Computed Young's modulus, formation energy and Poisson's ratio of crystals of space group P4/mmm

The table below covers 16 crystals of space group P4/mmm. Its columns give the Young's modulus, formation energy and Poisson's ratio. None of these values was measured. They come from PET-OMat-S calculations in UPET 0.3.1.

| crystal | Young's modulus (GPa) | formation energy (eV/atom) | Poisson's ratio |
|---|---|---|---|
| HfVCN | 429.81 | -0.9576 | 0.217 |
| HfTiN2 | 357.96 | -1.7753 | 0.272 |
| ZrTiCr2N4 | 298.21 | -1.0594 | 0.240 |
| NbAl3Ni2 | 208.41 | -0.5554 | 0.276 |
| TiNbAl6 | 206.50 | -0.4052 | 0.191 |
| HfFePd6 | 194.69 | -0.4949 | 0.306 |
| Al4CoNiPt2 | 166.40 | -0.7737 | 0.339 |
| MgTiPt2 | 131.81 | -0.8886 | 0.330 |
| HfTiGe2 | 95.85 | -0.5064 | 0.357 |
| CsBe4P3 | 91.83 | -0.3912 | 0.203 |
| Al3Cu2Pt | 77.28 | -0.4485 | 0.403 |
| Al3Cu | 76.89 | -0.0910 | 0.359 |
| Al2TeS | 68.92 | -0.2477 | 0.302 |
| CaZnSn2 | 49.61 | -0.3293 | 0.307 |
| GaSnTe2 | 46.12 | -0.2240 | 0.324 |
| LaPbBi2 | 44.67 | -0.5251 | 0.350 |

Crystals with a higher Young's modulus tend to have a lower formation energy. CsBe4P3 and LaPbBi2 break the pattern. CsBe4P3 has the higher Young's modulus, at 91.83 GPa against 44.67 GPa. Its formation energy, -0.3912 eV/atom, is higher than the -0.5251 eV/atom of LaPbBi2. The highest formation energy belongs to Al3Cu (-0.0910 eV/atom). The lowest formation energy belongs to HfTiN2 (-1.7753 eV/atom).